Calculated maximum gap near the Fermi level, distance to the site's neighbours and substitution energy of point defects in crystals that contain titanium

What follows is a set of 9 point defects in crystals that contain titanium, with the maximum gap near the Fermi level, distance to the site's neighbours and substitution energy of each worked out by calculation with PBEsol in VASP 6.6.1.

```
crystal    crystal structure                      defect  max. gap near the Fermi level (eV)  mean distance to neighbours (Å)  substitution energy (eV)
BaSrTi2O6               P4mm  Fe-doped, cell of 40 atoms                                 0.4                           1.9159                     6.415
TiGeO4                  Cmmm  Pd-doped, cell of 24 atoms                                 0.9                           1.9741                     3.921
Ba2HfTiO6              Fm-3m  Ni-doped, cell of 40 atoms                                 1.3                           1.9772                    10.258
TiSi4C5                  R3m   P-doped, cell of 40 atoms                                 1.4                           1.8397                     0.860
SrTiO3                I4/mcm  Ta-doped, cell of 40 atoms                                 2.1                           1.9724                     0.599
TiO2                I4_1/amd  Hf-doped, cell of 30 atoms                                 2.2                           2.0419                    -1.228
Ba2ZrTiO6               P4mm  Ta-doped, cell of 40 atoms                                 2.5                           1.9915                     0.870
Sr2ZrTiO6               I4/m  Ta-doped, cell of 40 atoms                                 2.7                           1.9957                     1.471
TiZnO3                  C2/m  Mg-doped, cell of 30 atoms                                 3.1                           2.1072                    -3.030
```

As a loose trend, the distance to the site's neighbours is larger in those crystals whose maximum gap near the Fermi level is larger. The trend is not without exceptions. The maximum gap near the Fermi level of P-doped TiSi4C5 is larger than that of Pd-doped TiGeO4, 1.4 eV compared with 0.9 eV, but the distance to the site's neighbours of P-doped TiSi4C5 is smaller: 1.8397 Å against 1.9741 Å. The maximum gap near the Fermi level spans the range from 0.4 eV for Fe-doped BaSrTi2O6 to 3.1 eV for Mg-doped TiZnO3.

The defects are taken to be neutral, and the energies count atoms as exchanged with the elements in their pure form.